### Computed density of states near the Fermi level and outward shift of the neighbours, selenium vacancies in crystals that contain selenium

Scope: 18 selenium vacancies in crystals that contain selenium. Quantities: density of states near the Fermi level and outward shift of the neighbours. Method: PBE+D3(BJ), run in VASP.

```
crystal,crystal structure,defect,DOS within 0.4 eV of the Fermi level (states/eV per atom),mean outward shift of neighbours (Å)
NbFeSe4,P-6m2,"Se vacancy (next to 3 Nb), cell of 23 atoms",0.58,0.1
ZrTeSe,P-6m2,"Se vacancy, cell of 23 atoms",0.48,0.3
TaMoSe4,P-6m2,"Se vacancy (next to 3 Mo), −0.75% biaxial strain in the (0001) plane, cell of 23 atoms",0.47,0.0
Ti3TaSe8,P-3m1,"Se vacancy (site 2 of 4), cell of 35 atoms",0.46,0.3
Zr2Te3Se,P3m1,"Se vacancy, cell of 23 atoms",0.45,0.0
Ta2W2Se3S5,Cm,"Se vacancy (site 3 of 3), cell of 23 atoms",0.39,-0.1
TiPtSe4,P-3m1,"Se vacancy (next to 3 Pt), cell of 23 atoms",0.38,0.0
ZrTiSe4,P2/m,"Se vacancy (next to 2 Ti and 1 Zr), +2.4% biaxial strain in the (100) plane, cell of 23 atoms",0.37,0.4
Pt2TeSe3,P-3m1,"Se vacancy (site 2 of 3), cell of 35 atoms",0.36,0.0
PtSe2,CdI2 type,"Se vacancy, −2% biaxial strain in the (0001) plane, cell of 26 atoms",0.32,0.0
NbW3Se8,Pmm2,"Se vacancy (site 1 of 4), cell of 23 atoms",0.31,-0.1
ZrPtTeSe3,P3m1,"Se vacancy (site 2 of 3), cell of 23 atoms",0.31,0.1
Sn2TeSeS2,P3m1,"Se vacancy, cell of 23 atoms",0.30,0.0
Hf4Te3Se3S2,P3m1,"Se vacancy (site 2 of 3), cell of 35 atoms",0.29,0.3
Pt3TeSe2S3,Cm,"Se vacancy (site 2 of 2), cell of 26 atoms",0.29,0.0
TaWMo2Se8,P3m1,"Se vacancy (site 8 of 8), cell of 35 atoms",0.26,0.0
TaMoSe2S2,R3m,"Se vacancy (next to 3 Ta), cell of 23 atoms",0.23,0.2
Sn4TeSe3S4,P3m1,"Se vacancy (site 2 of 3), cell of 35 atoms",0.17,0.0
```

In this table, the outward shift of the neighbours and the density of states near the Fermi level show no clear relation. The density of states near the Fermi level ranges from 0.17 states/eV per atom for the Se vacancy in Sn4TeSe3S4 to 0.58 states/eV per atom for the Se vacancy in NbFeSe4. Averaged over the 6 crystals that contain sulfur, the density of states near the Fermi level is 0.28 states/eV per atom. Over the remaining crystals it is 0.40 states/eV per atom.